Values of density and volume per atom were calculated for 10 crystals of two elements using PBEsol in GPAW and are tabulated here. The mean atomic mass is not a calculated result but follows directly from the formula.

```
crystal	structure	density (g/cm³)	mean atomic mass (u)	volume per atom (Å³)
In2Ag	C2/m	8.7	112.5	21.6
AuBi3	Cu3Au type	12.7	206.0	26.9
Ni3O2	R-3m	6.4	41.6	10.8
AsP	R3m	4.8	52.9	18.3
TiW4	C2/m	16.7	156.6	15.6
WS2	Pnma	7.8	82.7	17.6
ZnSe	P6_422	6.0	72.2	20.1
Al5Ni	R-3c	3.6	32.3	14.7
GeS2	rutile	3.9	45.6	19.5
Bi2Te3	C2/c	8.0	160.2	33.1
```

Bi2Te3 shows the largest volume per atom in the table (33.1 Å³). The smallest volume per atom belongs to Ni3O2 (10.8 Å³). Crystals with a larger volume per atom tend to have a higher mean atomic mass as well, though not without exception. ZnSe is an exception to this: its volume per atom is larger than that of TiW4 (20.1 Å³ against 15.6 Å³), yet its mean atomic mass is lower (72.2 u against 156.6 u). The tendency also fails for GeS2 relative to WS2. The volume per atom of GeS2 is larger (19.5 Å³ compared with 17.6 Å³), whereas its mean atomic mass is lower, with 45.6 u compared with 82.7 u.